Results for crystals that contain oxygen: band gaps

Listed below are 11 crystals that contain oxygen together with their band gaps. These values were obtained from r2SCAN+rVV10 calculations in VASP 6.6.1. The geometries were taken from an earlier relaxation with PBE. The mean atomic mass listed in the table is obtained from the formula and not from the calculations.

\begin{tabular}{lrrr}
\hline
crystal & structure & band gap (eV) & mean atomic mass (u) \\
\hline
SiO2 & Fd-3m & 5.803 & 20 \\
ScAl3O6 & Cm & 4.903 & 22 \\
TiSiO4 & Fmmm & 3.805 & 23 \\
Mg3ZnO4 & C2/m & 3.746 & 25 \\
Li6Hf2O7 & C2/c & 4.663 & 34 \\
GeO2 & P3\_121 & 3.640 & 35 \\
GeSnO4 & C2 & 2.983 & 43 \\
CrInO3 & Pna2\_1 & 1.397 & 43 \\
Hf2Sn3O10 & R-3m & 1.479 & 58 \\
Zr2TeO3 & Pmm2 & 0.590 & 60 \\
Sr4Sb2O & I4/mmm & 1.315 & 87 \\
\hline
\end{tabular}

- In general, crystals with a larger band gap have a lower mean atomic mass, although the relation is not strict.
- One exception is Li6Hf2O7, compared with TiSiO4. Although the band gap of Li6Hf2O7 is larger (4.663 eV against 3.805 eV), its mean atomic mass (34 u) is higher than that of TiSiO4 (23 u).
- The band gap ranges from 0.590 eV for Zr2TeO3 to 5.803 eV for SiO2.